Lattice parameter a and lattice parameter b of crystals of space group P2/m that contain antimony

We ran LDA calculations in VASP 6.6.1 on 7 crystals of space group P2/m that contain antimony, and the table shows the resulting lattice parameter a and lattice parameter b.

| crystal | a (Å) | b (Å) |
|---|---|---|
| BiSbTe3 | 7.480 | 4.31 |
| ScSbTe3 | 7.210 | 4.11 |
| Sb4Te3S3 | 6.824 | 4.07 |
| CuSbI4 | 6.658 | 4.09 |
| CuSbBr4 | 6.197 | 3.85 |
| CuSbCl4 | 5.884 | 3.70 |
| CoOsSb4 | 5.741 | 3.24 |

As a rule of thumb for this table, a larger lattice parameter b goes along with a larger lattice parameter a, though not in every case. CuSbI4 and Sb4Te3S3 break the pattern: CuSbI4 has the larger lattice parameter b of the two (4.09 Å versus 4.07 Å), and still its lattice parameter a (6.658 Å) is smaller than that of Sb4Te3S3 (6.824 Å).